The elastic constant C11 and Young's modulus of 10 crystals that contain sulfur are collected here. Each value is the result of a calculation with PET-OMAD-S in UPET 0.3.1.

| crystal | structure | C11 (GPa) | Young's modulus (GPa) |
|---|---|---|---|
| NaLaS2 | R-3m | 97.7 | 54.5 |
| ZnBeS2 | I-42d | 127.4 | 118.2 |
| Al2HgS4 | I-4 | 59.2 | 57.0 |
| Mg2TeS | R3m | 65.1 | 36.1 |
| YTi2S4I | P4/mmm | 160.6 | 72.0 |
| Ga4CdBi4S | R3m | 68.5 | 44.0 |
| Ni3S4 | Fd-3m | 223.8 | 134.2 |
| CsLuS2 | R-3m | 63.0 | 52.9 |
| BeHgS2 | P4/mmm | 144.1 | 99.6 |
| ScCdPS | R3m | 77.9 | 27.9 |

Crystals with a higher elastic constant C11 tend to have a higher Young's modulus as well. Not every crystal fits. ScCdPS has the higher elastic constant C11 (77.9 GPa, against 59.2 GPa for Al2HgS4) but the lower Young's modulus (27.9 GPa, against 57.0 GPa). Among these crystals, Ni3S4 has the highest Young's modulus (134.2 GPa) and ScCdPS the lowest Young's modulus (27.9 GPa).